Scope: 8 crystals that contain calcium. Quantities: refractive index, birefringence, elastic constant C12 and longitudinal speed of sound. All were calculated with PBEsol in VASP 6.6.1.

| crystal | structure | long-wavelength refractive index | birefringence, extraordinary less ordinary index | C12 (GPa) | longitudinal speed of sound (km/s) |
|---|---|---|---|---|---|
| CaLaTiAlO6 | F-43m | 2.29 | 0.0000 | 122.8 | 8.213 |
| Ca2TiSiO6 | P4/mmm | 2.26 | -0.0954 | 117.5 | 9.649 |
| Ca2MgSO6 | Fm-3m | 1.93 | 0.0000 | 97.0 | 8.714 |
| Ba2CaWO6 | I4/m | 2.14 | 0.0180 | 85.1 | 5.302 |
| Ca2AuBrO2 | R-3m | 2.10 | -0.0521 | 51.1 | 4.093 |
| CaLi4Se2I2 | P4/mmm | 2.05 | 0.0486 | 19.4 | 3.447 |
| Ca3SbCl3 | Pm-3m | 2.18 | 0.0000 | 10.6 | 4.801 |
| K2CaH4 | I4/mmm | 1.74 | -0.0202 | 6.5 | 5.154 |

CaLaTiAlO6 has the highest elastic constant C12 in the table, at 122.8 GPa. K2CaH4 has the lowest, at 6.5 GPa. Sorting by longitudinal speed of sound roughly sorts by elastic constant C12 too. A higher longitudinal speed of sound mostly means a higher elastic constant C12. The trend fails for K2CaH4 and Ca2AuBrO2. Of the two, K2CaH4 has the higher longitudinal speed of sound, at 5.154 km/s against 4.093 km/s. Yet its elastic constant C12 of 6.5 GPa is lower than the 51.1 GPa of Ca2AuBrO2. Mean elastic constant C12: 94.7 GPa for the 5 crystals that contain oxygen, 12.2 GPa for the rest.